**Computed degree of spin polarisation near the Fermi level, density of states near the Fermi level and net spin moment per atom of crystals of space group P3m1**

For 9 crystals of space group P3m1, the degree of spin polarisation near the Fermi level, density of states near the Fermi level and net spin moment per atom given here come from PW91 calculations run in FLEUR MaX-R8.1. Before these calculations, all structures had been relaxed with PBE. The formula alone fixes the mean atomic mass, so this column is not a computed result.

```
crystal   mean atomic mass (u)  degree of spin polarisation (%)  DOS within 0.2 eV of the Fermi level (states/eV per atom)  net moment per atom (μB)
TiAl2Co                     40                             29.6                                                        0.8                       0.1
AlFeAsN                     43                             47.0                                                        0.8                       0.9
AlCo2Cu                     52                             57.4                                                        0.9                       0.8
Co7SiGe                     57                             58.4                                                        1.1                       1.0
Fe2Co7Ni                    58                             58.6                                                        1.0                       1.7
FeNi2Rh                     69                             35.7                                                        1.5                       1.2
Co3Rh2Ru                    81                             12.1                                                        1.1                       0.8
FeNi2Pt                     92                             67.3                                                        1.2                       1.1
Co3Ir2Ru                   110                              8.9                                                        1.1                       0.8
```

As a rule, though not strictly, densities of states near the Fermi level and mean atomic masses rise together in this table. The tendency does not hold for FeNi2Rh and Co3Ir2Ru. With a higher density of states near the Fermi level (1.5 states/eV per atom against 1.1 states/eV per atom), FeNi2Rh still has a lower mean atomic mass (69 u against 110 u). The 3 crystals that contain aluminium have a mean density of states near the Fermi level of 0.8 states/eV per atom, the others one of 1.2 states/eV per atom.